Defect formation energy and density of states near the Fermi level of boron interstitials

We run PBE calculations in the unnamed code on 12 boron interstitials and collect their defect formation energy and density of states near the Fermi level in the table below.

```json
[
  {"crystal": "ZrCuSi2", "crystal structure": "P4/nmm", "defect": "B interstitial, −1% biaxial strain in the (001) plane, cell of 33 atoms", "defect formation energy (eV)": 0.592, "DOS within 0.4 eV of the Fermi level (states/eV per atom)": 0.25},
  {"crystal": "Na2Au2GePb", "crystal structure": "Cm", "defect": "B interstitial, cell of 25 atoms", "defect formation energy (eV)": 1.967, "DOS within 0.4 eV of the Fermi level (states/eV per atom)": 0.27},
  {"crystal": "ZrGa3", "crystal structure": "I4/mmm", "defect": "B interstitial, cell of 33 atoms", "defect formation energy (eV)": 2.175, "DOS within 0.4 eV of the Fermi level (states/eV per atom)": 0.30},
  {"crystal": "Al4Cu3", "crystal structure": "C2/m", "defect": "B interstitial, cell of 36 atoms", "defect formation energy (eV)": 0.759, "DOS within 0.4 eV of the Fermi level (states/eV per atom)": 0.32},
  {"crystal": "TiMo2Si6", "crystal structure": "C222", "defect": "B interstitial, cell of 37 atoms", "defect formation energy (eV)": 1.633, "DOS within 0.4 eV of the Fermi level (states/eV per atom)": 0.33},
  {"crystal": "HfAl2", "crystal structure": "P6_3/mmc", "defect": "B interstitial, cell of 37 atoms", "defect formation energy (eV)": 2.181, "DOS within 0.4 eV of the Fermi level (states/eV per atom)": 0.37},
  {"crystal": "ZrTi3N4", "crystal structure": "Cmmm", "defect": "B interstitial, cell of 33 atoms", "defect formation energy (eV)": 4.107, "DOS within 0.4 eV of the Fermi level (states/eV per atom)": 0.38},
  {"crystal": "Ta2VB6", "crystal structure": "R-3m", "defect": "B interstitial, cell of 37 atoms", "defect formation energy (eV)": 5.423, "DOS within 0.4 eV of the Fermi level (states/eV per atom)": 0.39},
  {"crystal": "TiSi", "crystal structure": "Pnma", "defect": "B interstitial, cell of 33 atoms", "defect formation energy (eV)": 1.367, "DOS within 0.4 eV of the Fermi level (states/eV per atom)": 0.44},
  {"crystal": "In", "crystal structure": "R-3m", "defect": "B interstitial, cell of 28 atoms", "defect formation energy (eV)": 2.041, "DOS within 0.4 eV of the Fermi level (states/eV per atom)": 0.46},
  {"crystal": "Mo3B2", "crystal structure": "P4/mbm", "defect": "B interstitial, cell of 31 atoms", "defect formation energy (eV)": 2.825, "DOS within 0.4 eV of the Fermi level (states/eV per atom)": 0.53},
  {"crystal": "TiZn2Ni2Au", "crystal structure": "P4mm", "defect": "B interstitial, cell of 25 atoms", "defect formation energy (eV)": 0.308, "DOS within 0.4 eV of the Fermi level (states/eV per atom)": 0.62}
]
```

If we scan the density of states near the Fermi level column, the B interstitial in TiZn2Ni2Au comes out on top and the B interstitial in ZrCuSi2 ends up at the bottom. In this table, defect formation energy and density of states near the Fermi level don't track each other in any clear way.